Using SIESTA 5.4.2 and LDA, we calculated the density of states near the Fermi level and work function of 13 films that contain carbon, and the table that follows lists them for each crystal. Before these calculations, all structures were relaxed with a different method, PBEsol.

| crystal | crystal structure | film | DOS within 0.2 eV of the Fermi level (states/eV per atom) | work function (eV) |
|---|---|---|---|---|
| TaSi2C3(11-20) | P3m1 | 7.9 Å | 0.2 | 4.36 |
| NbSi2C3(11-20) | P3m1 | 4.7 Å | 0.2 | 4.53 |
| TaC(110) | rock salt | 15.7 Å | 0.3 | 4.11 |
| MoCS(010) | Cmc2_1 | 20.2 Å | 0.4 | 4.92 |
| VSiC2(11-20) | R3m | 9.2 Å | 0.5 | 4.61 |
| TaNb3V2C6(100) | C2/m | 13.8 Å | 0.5 | 4.29 |
| Ti3CN2(10-10) | P-3m1 | 5.2 Å | 0.5 | 3.79 |
| SiGe2C(11-20) | P3m1 | 5.3 Å | 0.5 | 5.10 |
| Hf2V2CN3(010) | C2/m | 6.1 Å | 0.6 | 3.63 |
| Ta2C(10-10) | CdI2 type | 13.4 Å | 0.6 | 3.35 |
| Ti2Mo2CN(100) | I-4m2 | 4.2 Å | 0.8 | 3.85 |
| Ti8CN3(100) | Cmmm | 10.4 Å | 0.9 | 2.93 |
| HfTiC(11-20) | R3m | 4.8 Å | 1.0 | 3.08 |

As for the work function, the two ends of the range are marked by SiGe2C(11-20) with 5.10 eV and by Ti8CN3(100) with 2.93 eV. Crystals with a larger work function tend to have a lower density of states near the Fermi level. Not every pair follows the trend. Compare SiGe2C(11-20) and TaSi2C3(11-20): the work function is 5.10 eV for SiGe2C(11-20) and 4.36 eV for TaSi2C3(11-20), while the density of states near the Fermi level is 0.5 states/eV per atom and 0.2 states/eV per atom, so here the density of states near the Fermi level is higher for the crystal whose work function is larger. Averaged over the 4 crystals that contain titanium, the work function comes to 3.41 eV, compared with 4.32 eV for the rest of the table.